Calculated formation energy and lattice parameter a of crystals of space group F-43m that contain gold

We start with 10 crystals of space group F-43m that contain gold. Their formation energy and lattice parameter a were calculated with SevenNet-l3i5 in SevenNet 0.13.0, and the table shows the results. The column with the mean atomic mass follows from the formula alone, not from the calculations.

```
crystal,formation energy (eV/atom),a (Å),mean atomic mass (u)
YCu4Au,-0.342,7.13,90.0
LaCdCuAu,-0.427,7.08,128.0
CaLiAlAu,-0.436,6.72,67.7
CuAuPtSn,-0.134,6.48,143.6
Cu2AuSn,0.065,6.42,110.7
InCu2Au,-0.005,6.36,109.7
Cu2AuPt,0.037,6.19,129.8
TiCu2Au,-0.211,6.17,93.0
GaNiCuAu,-0.116,6.06,97.2
CoCu2Au,0.177,5.98,95.7
```

YCu4Au stands out with the largest lattice parameter a in the table (7.13 Å), while the smallest lattice parameter a belongs to CoCu2Au (5.98 Å). Crystals with a higher formation energy tend to have a smaller lattice parameter a, although the trend is not strict. One exception is worth pointing out: Cu2AuSn has a higher formation energy than TiCu2Au (0.065 eV/atom against −0.211 eV/atom), but its lattice parameter a is larger, 6.42 Å compared with 6.17 Å.